The band gap and formation energy of crystals of space group P-3m1 that contain oxygen

For this exercise, the band gap and formation energy of 17 crystals of space group P-3m1 that contain oxygen were calculated with PBE, using SIESTA, and collected in the table below. The column for mean atomic mass did not come from the calculations. It was worked out from the formula.

| crystal | mean atomic mass (u) | band gap (eV) | formation energy (eV/atom) |
|---|---|---|---|
| Ba2SrHf3O9 | 69.4 | 3.55 | -3.53 |
| Zr2HfO6 | 50.8 | 3.33 | -3.46 |
| LuYAl2O6 | 41.4 | 3.50 | -3.34 |
| Ba2SrTi3O9 | 43.3 | 1.73 | -3.33 |
| Zr2TiO6 | 36.3 | 1.91 | -3.23 |
| La3Al2GaO9 | 45.6 | 3.41 | -3.12 |
| Zr2NbO6 | 41.3 | 0.00 | -3.04 |
| La3AlGa2O9 | 48.5 | 3.37 | -2.89 |
| SrNbAl2O6 | 33.0 | 0.00 | -2.75 |
| NaLiTi4O6 | 26.4 | 0.00 | -2.57 |
| Sr2Li2Mg2O5 | 28.9 | 3.24 | -2.41 |
| Mg3ZnO4 | 25.3 | 2.42 | -2.37 |
| NaLiNb2O4 | 35.0 | 1.51 | -2.37 |
| Ti2AlIn3O9 | 40.7 | 0.00 | -2.08 |
| NaNbO2 | 37.0 | 0.00 | -1.79 |
| ZnIn2SnO4 | 59.7 | 0.00 | -1.03 |
| BaCu2GeO4 | 50.1 | 0.00 | -1.02 |

For LuYAl2O6 and Ba2SrTi3O9, the formation energy hardly differed (-3.34 eV/atom against -3.33 eV/atom), yet the band gap was 3.50 eV for the first and 1.73 eV for the second. The table showed a tendency for the band gap to be smaller in crystals whose formation energy was higher. One exception was Mg3ZnO4. Its formation energy of -2.37 eV/atom was higher than the -3.04 eV/atom of Zr2NbO6, but its band gap of 2.42 eV was larger than the 0.00 eV of Zr2NbO6.

The band gaps here came from PBE, which usually gives values below those measured.